### Calculated estimated Vickers hardness and maximum zone-centre phonon frequency without LO shift, crystals of space group Cm

For 10 crystals of space group Cm, the estimated Vickers hardness and maximum zone-centre phonon frequency without LO shift were calculated with MACE-MPA-0 using MACE. The results are tabulated below.

| crystal | estimated Vickers hardness (GPa) | max. phonon at Γ, no LO shift (cm⁻¹) |
|---|---|---|
| Ga6Sb5As | 3.9 | 221.10 |
| GaIn5As5P | 3.7 | 301.99 |
| Al4In2Sb3As3 | 3.7 | 318.79 |
| Al3InSbAs3 | 4.2 | 327.49 |
| AlIn6As7 | 3.3 | 327.69 |
| Ga4Sb2AsP | 4.6 | 329.13 |
| Ga7InAs3P5 | 6.0 | 357.00 |
| B3AsP2 | 14.5 | 582.85 |
| AlGaPN | 7.1 | 613.66 |
| Al3In2As4N | 4.4 | 614.99 |

Of the crystals in the table, Al3In2As4N had the highest maximum zone-centre phonon frequency without LO shift (614.99 cm⁻¹) and Ga6Sb5As the lowest maximum zone-centre phonon frequency without LO shift (221.10 cm⁻¹). In most cases, a crystal with a higher estimated Vickers hardness also showed a higher maximum zone-centre phonon frequency without LO shift. One case ran the other way: Ga6Sb5As, with the higher estimated Vickers hardness (3.9 GPa against 3.3 GPa for AlIn6As7), had a maximum zone-centre phonon frequency without LO shift of 221.10 cm⁻¹, lower than the 327.69 cm⁻¹ of AlIn6As7. The comparison of Ga7InAs3P5 with Al3In2As4N likewise gave an exception. With 6.0 GPa, Ga7InAs3P5 had the higher estimated Vickers hardness (4.4 GPa for Al3In2As4N), but its maximum zone-centre phonon frequency without LO shift (357.00 cm⁻¹) was lower than that of Al3In2As4N (614.99 cm⁻¹). The 4 crystals that contain antimony had a mean maximum zone-centre phonon frequency without LO shift of 299.13 cm⁻¹. The others had a mean of 466.36 cm⁻¹.